Fermi velocity and mean nearest-neighbour distance of crystals that contain nickel

The table lists the Fermi velocity and mean nearest-neighbour distance of 7 crystals that contain nickel, calculated with HSEsol in the unnamed plane-wave code. The column for mean atomic mass was derived from the chemical formula, not calculated.

| crystal | structure | mean atomic mass (u) | mean Fermi velocity (×10⁵ m/s) | mean nearest-neighbour distance (Å) |
|---|---|---|---|---|
| AlNi | CsCl type | 42.84 | 9.701 | 2.4643 |
| NiPdSi2 | Pmm2 | 55.32 | 7.944 | 2.3434 |
| NiIrSi2 | Pmm2 | 76.77 | 7.131 | 2.3399 |
| BaNiCu2 | R3m | 80.78 | 6.420 | 2.5523 |
| BaZn2Ni | R3m | 81.70 | 5.352 | 2.6165 |
| NiPd2Sn | P4/mmm | 97.56 | 2.619 | 2.7314 |
| BaNiIr2 | R3m | 145.12 | 1.206 | 2.5811 |

Of all entries, the Fermi velocity of AlNi was highest (9.701 ×10⁵ m/s), and that of BaNiIr2 was lowest (1.206 ×10⁵ m/s). Sorted by Fermi velocity, the crystals appeared in exactly the reverse order of that by mean atomic mass, without exception. Averaged over the 3 crystals that contain barium, the Fermi velocity was 4.326 ×10⁵ m/s. For the remaining crystals the mean was 6.849 ×10⁵ m/s.